### Calculated values of lattice parameter a and density, crystals of space group R-3m that contain copper

This table collects calculated lattice parameter a and density for 6 crystals of space group R-3m that contain copper. The calculations used revPBE and were carried out in SIESTA. No calculation is needed for the mean atomic mass, which is fixed by the formula.

| crystal | a (Å) | density (g/cm³) | mean atomic mass (u) |
|---|---|---|---|
| Ni2Cu2Ir | 2.631 | 11.64 | 87.34 |
| CuPt | 2.742 | 15.07 | 129.31 |
| AlCu | 2.782 | 5.37 | 45.26 |
| ZrCu | 3.058 | 6.97 | 77.39 |
| InCuO2 | 3.403 | 5.90 | 52.59 |
| CsCuF2 | 3.811 | 5.21 | 58.61 |

At 3.811 Å, the lattice parameter a of CsCuF2 is the largest in the set. The lattice parameter a of Ni2Cu2Ir, 2.631 Å, is the smallest. Ranked by lattice parameter a, the crystals largely fall in the reverse order in density, but the match is not exact. The tendency does not hold for CuPt and Ni2Cu2Ir. Although CuPt has a larger lattice parameter a (2.742 Å against 2.631 Å), its density is higher (15.07 g/cm³ against 11.64 g/cm³).